### Calculated degree of spin polarisation near the Fermi level and Fermi velocity, crystals that contain nickel

For 13 crystals that contain nickel, the degree of spin polarisation near the Fermi level and Fermi velocity were calculated with PBEsol using FLEUR. The results are tabulated below. Unlike the other columns, the mean atomic mass followed directly from the formula.

| crystal | structure | degree of spin polarisation (%) | mean atomic mass (u) | mean Fermi velocity (×10⁵ m/s) |
|---|---|---|---|---|
| CoNiSi | half-Heusler | 63 | 48.57 | 1.94 |
| CoNi | R-3m | 71 | 58.81 | 3.47 |
| ZnFe2Ni | P4/mmm | 31 | 58.94 | 3.77 |
| CoNi2Ru | P3m1 | 34 | 69.35 | 2.57 |
| FeNiMo | P3m1 | 29 | 70.16 | 3.06 |
| CoNi2Sn | Heusler | 62 | 73.76 | 1.99 |
| CoNiRu2 | P2/m | 20 | 79.94 | 2.33 |
| FeNiPd2 | P2/m | 70 | 81.84 | 3.00 |
| CoNiPd2 | P3m1 | 69 | 82.62 | 2.84 |
| AlCoNiPt | Pmm2 | 55 | 84.92 | 2.33 |
| Fe2NiPt | I4/mmm | 35 | 91.37 | 4.35 |
| Ni3Au | Cu3Au type | 79 | 93.26 | 2.21 |
| Ni2Pt | I4/mmm | 65 | 104.16 | 2.87 |

At the top of the range for degree of spin polarisation near the Fermi level stood Ni3Au with 79 %, and at the bottom stood CoNiRu2 with 20 %. The mean atomic mass and the degree of spin polarisation near the Fermi level did not follow each other in any clear way here. The degree of spin polarisation near the Fermi level of CoNi (71 %) differed clearly from that of ZnFe2Ni (31 %), even though their mean atomic mass was nearly equal (58.81 u and 58.94 u).